The table below lists the distance to the site's neighbours and change in volume per atom of 11 point defects in crystals that contain germanium, calculated with PBEsol in Quantum ESPRESSO 7.5.

\begin{tabular}{lrrrr}
\hline
crystal & crystal structure & defect & mean distance to neighbours (Å) & change in volume (\%) \\
\hline
Ba4GeBr4 & P-43m & 25\% S & 2.971 & -0.912 \\
SiGe4Sn3 & P-43m & Al-doped, cell of 32 atoms & 2.506 & 0.543 \\
Ni6SiGe & P4/mmm & 16.7\% Al & 2.477 & 4.542 \\
TiRuGe & P4/nmm & Si-doped, cell of 24 atoms & 2.637 & -0.474 \\
GeO2 & rutile & 12.5\% In & 2.077 & 5.069 \\
Si4GeC3 & P-43m & B-doped, cell of 32 atoms & 1.918 & -3.664 \\
SiGe3 & P-6m2 & 25\% Sb & 2.681 & 5.329 \\
Ge3N4 & I-43d & 8.33\% In & 2.074 & 3.199 \\
Si5GeN8 & Pm & Al-doped, cell of 28 atoms & 1.823 & 1.659 \\
Si2Ge & P3m1 & 12.5\% P & 2.309 & -1.343 \\
RbLaGe2O6 & P4/mmm & 16.7\% N & 1.929 & 2.053 \\
\hline
\end{tabular}

The change in volume per atom and the distance to the site's neighbours do not appear to be related in any clear way here.